This table gives density and lattice parameter a for 17 crystals of space group Pm-3m that contain carbon. Calculations done in VASP 6.6.1 at the LDA level.

```
crystal  density (g/cm³)   a (Å)
LaSc3C              4.80  4.6241
ScAg3C              8.19  4.2568
Ta4PC3             13.61  4.5861
Ta3MoC4            13.40  4.3988
ScHg3C             11.36  4.5838
TaNb3C4             9.71  4.4281
HfAg3C             11.11  4.2517
Hf3TaC4            13.62  4.5336
Sc4C3N              4.03  4.5570
Fe4C                8.07  3.6453
Ti4C3N              5.25  4.2442
Hf4C3N             13.46  4.5508
Zr4C3N              6.99  4.6192
Fe3NiC              8.03  3.6660
ScGa3C              5.70  4.2645
TaMo3C4            10.47  4.3446
Ta4P3C             11.91  4.8708
```

Lattice parameter a and density do not follow each other here in any clear way. Lattice parameter a along one group of the periodic table: Ti4C3N 4.2442 Å, Zr4C3N 4.6192 Å, Hf4C3N 4.5508 Å. No steady direction.